The following data cover 17 crystals that contain oxygen. For each, the table gives the density and formation energy, calculated with r2SCAN in VASP 6.6.1.

```
crystal             structure  density (g/cm³)  formation energy (eV/atom)
Ge2SnS5O                   P1              3.5                       -0.55
Sn4S7O                    R3m              4.4                       -0.61
CsKPbH6O6                  R3              4.4                       -1.26
In2O3                    Pnma              7.8                       -1.65
LaIn4Bi3O12                Pm              8.5                       -1.88
SiGe3O8                  Pmm2              5.8                       -2.11
MgZnSnO4                 Imma              5.5                       -2.12
TiTaPb2O6              P4/mmm              9.5                       -2.45
Sc2FeRuO6                  R3              5.2                       -2.55
PbTiO3       cubic perovskite              8.3                       -2.56
CaTi2PbO6              P4/mmm              6.1                       -2.99
YGaO3                    Pnma              6.2                       -3.05
BaSrHfSnO6             P4_2/m              7.4                       -3.13
Mg2ZrSiO6                  R3              4.4                       -3.17
Sr2TiNbO6              P4/mmm              5.4                       -3.34
YAlO3                      Cm              4.4                       -3.38
LuScO3                     R3              7.0                       -3.85
```

Among these crystals the density is highest for TiTaPb2O6 and lowest for Ge2SnS5O, with values of 9.5 g/cm³ and 3.5 g/cm³. No clear connection between the formation energy and the density can be seen in these data. Of the crystals listed, 4 contain titanium. Their mean density is 7.3 g/cm³, while that of the others is 5.7 g/cm³.

These results do not tell us whether every crystal here can be made. A few of them exist only on paper.